### The density of states near the Fermi level and net spin moment per atom of films with (110) faces compared

Here we look at 10 films with (110) faces. Their density of states near the Fermi level and net spin moment per atom, given in the table, come from calculations with PBE carried out in VASP. We start from structures that had already been relaxed with PBEsol.

```
crystal        crystal structure                    film  DOS within 0.2 eV of the Fermi level (states/eV per atom)  net moment per atom (μB)
AlFeCo2(110)             Heusler                   8.0 Å                                                       0.70                     1.181
MnZn(110)              CsCl type                   8.3 Å                                                       0.89                     1.573
CoNiPt2(110)                Pmmm                   8.6 Å                                                       1.20                     0.839
MnPtAs(110)         half-Heusler                  10.5 Å                                                       0.38                     1.331
NiPd(110)                 P4/mmm                   9.4 Å                                                       1.62                     0.556
Ti3Se2O4(110)                  –  8 Å, Se at the surface                                                       0.59                     0.139
Fe2CoNi(110)                   –  8 Å, Ni at the surface                                                       0.90                     2.037
FeCo(110)              CsCl type                   4.0 Å                                                       0.76                     2.232
FeRh(110)              CsCl type                  12.6 Å                                                       0.92                     2.103
AlFe(110)              CsCl type                   6.0 Å                                                       1.26                     0.793
```

No clear connection between the net spin moment per atom and the density of states near the Fermi level can be read from these values.